### Results for crystals with the rock-salt structure: formation energy and Fermi velocity

The table lists the formation energy and Fermi velocity of 10 crystals with the rock-salt structure, calculated with PBE in VASP.

```
crystal  formation energy (eV/atom)  mean Fermi velocity (×10⁵ m/s)
SiC                            0.47                             5.0
AlP                           −0.34                             6.5
YSi                           −0.47                             5.4
NbP                           −0.63                             6.7
TbBi                          −0.92                             0.7
LaTe                          −1.59                             6.2
TiN                           −1.74                             7.0
HfN                           −1.75                            10.6
ZrN                           −1.76                            10.1
YO                            −2.81                             8.4
```

A higher formation energy tends to go with a lower Fermi velocity in this table. Counter to this tendency, the Fermi velocity of AlP (6.5 ×10⁵ m/s) is higher than that of TbBi (0.7 ×10⁵ m/s), even though the formation energy of AlP is higher (−0.34 eV/atom vs −0.92 eV/atom). Among the 3 crystals that contain nitrogen, the mean Fermi velocity is 9.2 ×10⁵ m/s, against 5.6 ×10⁵ m/s for all other entries. TbBi marks the lower end of the Fermi velocity values with 0.7 ×10⁵ m/s, and HfN the upper end with 10.6 ×10⁵ m/s.